### Calculated formation energy, mean nearest-neighbour distance and density of states near the Fermi level of crystals that contain molybdenum

Here is what I got for 10 crystals that contain molybdenum. The table lists their formation energy, mean nearest-neighbour distance and density of states near the Fermi level, all calculated with vdW-DF-cx in VASP.

| crystal | formation energy (eV/atom) | mean nearest-neighbour distance (Å) | DOS within 0.2 eV of the Fermi level (states/eV per atom) |
|---|---|---|---|
| TaMoN2 (Imm2) | -0.990 | 2.1785 | 0.3 |
| TaMoSe4 (P-6m2) | -0.743 | 2.5634 | 0.4 |
| MoP (WC type) | -0.716 | 2.4460 | 0.4 |
| Ti3MoSi2 (P-3m1) | -0.608 | 2.5698 | 0.7 |
| Ti3MoGe2 (P-3m1) | -0.544 | 2.6093 | 0.7 |
| Ti3Al2Mo (P-3m1) | -0.373 | 2.6800 | 0.5 |
| TaMo (CsCl type) | -0.186 | 2.7726 | 0.6 |
| NbMo (CsCl type) | -0.110 | 2.7765 | 0.6 |
| CoNi2Mo2Si4 (P3m1) | -0.109 | 2.3351 | 0.5 |
| TiMo (CsCl type) | -0.046 | 2.7102 | 1.7 |

NbMo has the largest mean nearest-neighbour distance in the table at 2.7765 Å, and TaMoN2 has the smallest mean nearest-neighbour distance at 2.1785 Å. Crystals with a higher density of states near the Fermi level mostly have a larger mean nearest-neighbour distance as well, though not in every case. One case that doesn't fit is Ti3MoSi2 compared with Ti3Al2Mo. The density of states near the Fermi level of Ti3MoSi2 is 0.7 states/eV per atom and that of Ti3Al2Mo is 0.5 states/eV per atom, but the mean nearest-neighbour distance of Ti3MoSi2 (2.5698 Å) is smaller than the 2.6800 Å of Ti3Al2Mo. I also see this with Ti3MoGe2 compared to TaMo. The density of states near the Fermi level of Ti3MoGe2 is higher, 0.7 states/eV per atom against 0.6 states/eV per atom, while its mean nearest-neighbour distance is smaller, 2.6093 Å against 2.7726 Å.